**Table of formation energy and effective electron mass for crystals that contain phosphorus**

For 10 crystals that contain phosphorus, the formation energy and effective electron mass were calculated with r2SCAN+D3(BJ) in VASP and collected in the table below.

| crystal | formation energy (eV/atom) | electron mass (mₑ) |
|---|---|---|
| PH2SeC8F3 (P-1) | -0.2929 | 3.6 |
| PH2C8OF3 (P-1) | -0.4147 | 3.3 |
| Cu2WP2Cl2 (Fmm2) | -0.1596 | 1.2 |
| GeSn2Pb3P6 (P31m) | 0.0484 | 0.3 |
| Ge2SnPb3P6 (P31m) | 0.0625 | 0.3 |
| Al2PN (P-6m2) | 0.0517 | 0.2 |
| Sr2AuP (Heusler) | -1.0546 | 0.2 |
| Ca2AuP (Heusler) | -1.0567 | 0.2 |
| AsPTe3 (C2/m) | 0.1083 | 0.1 |
| NaSrIn3P4 (P-43m) | -0.4183 | 0.1 |

The effective electron mass and the formation energy showed no evident connection among these crystals.